# Minimum direct gaps of crystals that contain nitrogen

For 14 crystals that contain nitrogen, I calculated minimum direct gaps with r2SCAN in VASP, and the table collects them. Mean atomic masses are taken from the formulas rather than calculated.

```
crystal            minimum direct gap (eV)  mean atomic mass (u)
Ge3Sn3N8 (P-6)                       1.163                    49
YSc4N5 (I4/mmm)                      0.430                    34
Si6Ge3Sn3N16 (P1)                    3.171                    35
BaSrHN (Cm)                          2.174                    60
Sc2GaIn2N5 (Cm)                      2.413                    46
Y2AlN3 (C2/m)                        1.062                    41
LuN (P6_3/mmc)                       1.605                    94
BaMg2N2 (P-3m1)                      1.637                    43
Si3N4 (I-43d)                        4.918                    20
ScAlN2 (P4/nmm)                      0.639                    25
Sc4AlGaN6 (C2/m)                     1.936                    30
NaNO3 (R-3c)                         3.849                    17
MoN2 (P-6m2)                         1.307                    41
YScN2 (P-3m1)                        1.034                    40
```

For YSc4N5 the minimum direct gap is 0.430 eV, the smallest in the set, whereas Si3N4 reaches 4.918 eV, the largest. There's no obvious connection between mean atomic mass and minimum direct gap in these numbers. If you take the 3 crystals that contain yttrium, their minimum direct gap averages 0.842 eV, while the rest come to 2.256 eV.